Calculated Debye temperature, mean nearest-neighbour distance and minimum optical phonon frequency of crystals of space group Cmmm

We calculate the Debye temperature, mean nearest-neighbour distance and minimum optical phonon frequency of 16 crystals of space group Cmmm with SevenNet-l3i5, using SevenNet, and collect the results in the table below.

| crystal | elastic Debye temperature (K) | mean nearest-neighbour distance (Å) | min. optical phonon at Γ (cm⁻¹) |
|---|---|---|---|
| NbAlO4 | 701.6 | 1.9554 | -91 |
| Ca3ZnF8 | 395.1 | 2.1586 | 52 |
| CoCu | 399.3 | 2.5125 | 114 |
| LuTaO4 | 427.0 | 2.0287 | -93 |
| ScNbO4 | 609.7 | 2.0249 | -141 |
| Ta3VC4 | 538.0 | 2.1932 | 81 |
| ZnCd3F8 | 293.5 | 2.1471 | 45 |
| Ba3Ru2SnO9 | 450.8 | 2.2110 | 81 |
| VMnO4 | 627.6 | 1.9261 | 142 |
| RuGeO4 | 561.6 | 1.9359 | 106 |
| Ge4TeSe3 | 277.2 | 2.8496 | -97 |
| TiMo | 265.2 | 2.7330 | 108 |
| AlCoCu2 | 398.5 | 2.5108 | 119 |
| TaNb | 136.8 | 2.8724 | 100 |
| Lu3TaO7 | 435.4 | 2.0792 | -191 |
| ZrTi2C | 311.3 | 2.1469 | 110 |

If you sort by mean nearest-neighbour distance, the minimum optical phonon frequencies come out with no clear pattern. Of all entries, VMnO4 shows the highest minimum optical phonon frequency (142 cm⁻¹) and Lu3TaO7 the lowest (-191 cm⁻¹). Split the table into the 7 crystals that contain oxygen and the rest. The mean minimum optical phonon frequency is -27 cm⁻¹ in the first group and 70 cm⁻¹ in the second. NbAlO4 and VMnO4 have nearly the same mean nearest-neighbour distance (1.9554 Å and 1.9261 Å) but clearly different minimum optical phonon frequencies: -91 cm⁻¹ and 142 cm⁻¹.

The table reports imaginary phonon frequencies with a minus sign. When a mode has an imaginary frequency, the structure is not stable as given.